Films that contain barium: ionisation energy, electron affinity and band gap

Listed below are 12 films that contain barium together with their ionisation energy, electron affinity and band gap. All values were obtained from HSE06@PBE calculations performed in GPAW 26.7.0. Prior to these calculations, all structures had been relaxed using PBE.

| crystal | crystal structure | film | ionisation energy (eV) | electron affinity (eV) | band gap (eV) |
|---|---|---|---|---|---|
| BaLiBi(10-10) | P-62m | 21.8 Å | 2.94 | 1.966 | 1.0 |
| BaZnPF(100) | P4/nmm | 8.3 Å | 4.29 | 2.337 | 2.0 |
| BaAg2S2(11-20) | P-3m1 | 4.4 Å | 4.71 | 2.441 | 2.3 |
| BaSe(110) | rock salt | 14.1 Å | 4.50 | 1.942 | 2.6 |
| BaPbSeS(11-20) | R3m | 9.0 Å | 4.60 | 1.956 | 2.6 |
| BaO(110) | rock salt | 7.9 Å | 3.86 | 0.992 | 2.9 |
| Ba2LaTaO6(010) | C2/m | 9.2 Å | 6.24 | 2.612 | 3.6 |
| BaSr2PbO4(11-20) | – | 8 Å, Pb at the surface | 5.16 | 1.214 | 3.9 |
| BaO2(001) | I4/mmm | 10.4 Å | 5.72 | 1.603 | 4.1 |
| BaWO4(001) | I4_1/a | 6.5 Å | 8.06 | 1.681 | 6.4 |
| BaF2(111) | fluorite | 7.2 Å | 8.95 | 0.979 | 8.0 |
| BaSrF4(100) | Pmn2_1 | 4.0 Å | 9.55 | 1.174 | 8.4 |

The band gap ranges from 1.0 eV for BaLiBi(10-10) to 8.4 eV for BaSrF4(100). A larger band gap goes, for most of the crystals, with a higher ionisation energy. One case that departs from this is BaO(110), whose band gap of 2.9 eV exceeds the 2.3 eV of BaAg2S2(11-20), while its ionisation energy of 3.86 eV is lower than the 4.71 eV of BaAg2S2(11-20).